Using Elk, I obtained the effective electron mass, effective hole mass and band gap of 6 crystals that contain arsenic at the PBEsol level. These calculated values are listed in the table. For the geometries, I used structures relaxed beforehand with a different method, PBE. The mean atomic mass is given for reference and comes from the chemical formula, not from any calculation.

| crystal | electron mass (mₑ) | mean atomic mass (u) | hole mass (mₑ) | band gap (eV) |
|---|---|---|---|---|
| NaBeAs (half-Heusler) | 0.36 | 35.64 | 0.210 | 1.57 |
| Al3As2P (P3m1) | 0.32 | 43.63 | 0.264 | 1.31 |
| Al2AsP (R3m) | 0.32 | 39.96 | 0.270 | 1.30 |
| Al4AsP3 (P-4m2) | 0.31 | 34.47 | 0.324 | 1.29 |
| AlBSbAs (P3m1) | 0.25 | 58.62 | 0.228 | 0.52 |
| Sn3As4 (P-43m) | 0.08 | 93.69 | 0.389 | 0.31 |

The band gap and the effective electron mass broadly go together in this table. A larger band gap usually comes with a larger effective electron mass. Of the crystals in the table, NaBeAs has the largest effective electron mass, 0.36 mₑ, and Sn3As4 has the smallest, 0.08 mₑ. Averaged over the 3 crystals that contain phosphorus, the effective electron mass is 0.32 mₑ. For the other crystals the mean is 0.23 mₑ.